The 16 crystals that contain nitrogen in the following table were each treated with PBEsol in Quantum ESPRESSO, and the table shows the calculated mean nearest-neighbour distance and isotopically pure lattice thermal conductivity at 300 K.

```
crystal       structure  mean nearest-neighbour distance (Å)  lattice thermal conductivity at 300 K, single isotopes (W/(m K))
BN             wurtzite                                1.560                                                              1288
GaAl3N4           P-43m                                1.903                                                               123
Si2N2O           Cmc2_1                                1.670                                                                79
Al2GaInN4           I-4                                1.934                                                                63
Al2BN3            I-4m2                                1.764                                                                57
Al2GaN3          P4/nmm                                2.022                                                                20
LiZnN      half-Heusler                                2.100                                                                19
Mg2NF          I4_1/amd                                2.126                                                                16
InB3N4            P-43m                                1.703                                                                16
SrBe2N2          I4/mcm                                1.857                                                                14
Sc2InN3            Immm                                2.221                                                                13
BaBe2N2          I4/mcm                                1.902                                                                12
ScInN2         I4_1/amd                                2.227                                                                12
AlIn2N3           P-3m1                                2.199                                                                 8
Sr2IN              R-3m                                2.828                                                                 3
Sr3SbN            Pm-3m                                2.778                                                                 3
```

Averaged over the 3 crystals that contain boron, the isotopically pure lattice thermal conductivity at 300 K is 454 W/(m K). The remaining crystals average 30 W/(m K). If the crystals are compared in pairs, the one with the larger mean nearest-neighbour distance usually has the lower isotopically pure lattice thermal conductivity at 300 K. The trend does not hold everywhere. Compare Al2GaInN4 and InB3N4, with a mean nearest-neighbour distance of 1.934 Å and 1.703 Å respectively. Although Al2GaInN4 has the larger mean nearest-neighbour distance, its isotopically pure lattice thermal conductivity at 300 K of 63 W/(m K) is higher than the 16 W/(m K) found for InB3N4.